For 12 crystals of two elements, the table gives the density of states near the Fermi level and degree of spin polarisation near the Fermi level obtained from PBEsol calculations in VASP.

```
crystal    structure  DOS within 0.2 eV of the Fermi level (states/eV per atom)  degree of spin polarisation (%)
SmS        rock salt                                                        4.0                             95.7
ErAl2    cubic Laves                                                        2.4                             75.7
EuSe       rock salt                                                        1.8                             93.8
Ni3Pd2          C2/m                                                        1.6                             78.7
FeNi5           Pmmm                                                        1.2                             70.5
CoPt            P2/m                                                        1.1                             57.1
Fe4N            R-3m                                                        1.1                              0.3
Fe2Ni          P-3m1                                                        1.0                             38.4
FeNi          P4/nmm                                                        0.9                             20.7
FeCo          P2_1/m                                                        0.9                             65.1
InCo            R-3m                                                        0.9                             57.8
FeCo            Imma                                                        0.7                             59.3
```

In general, a higher degree of spin polarisation near the Fermi level goes with a higher density of states near the Fermi level in this table. Compare FeCo (Imma) and Fe4N. Although the degree of spin polarisation near the Fermi level of FeCo (Imma) is higher (59.3 % against 0.3 %), its density of states near the Fermi level (0.7 states/eV per atom) is lower than the 1.1 states/eV per atom of Fe4N.

Averaged over the 6 crystals that contain iron, the density of states near the Fermi level comes to 1.0 states/eV per atom. For the others the mean is 2.0 states/eV per atom. The density of states near the Fermi level ranges from 0.7 states/eV per atom for FeCo (Imma) to 4.0 states/eV per atom for SmS.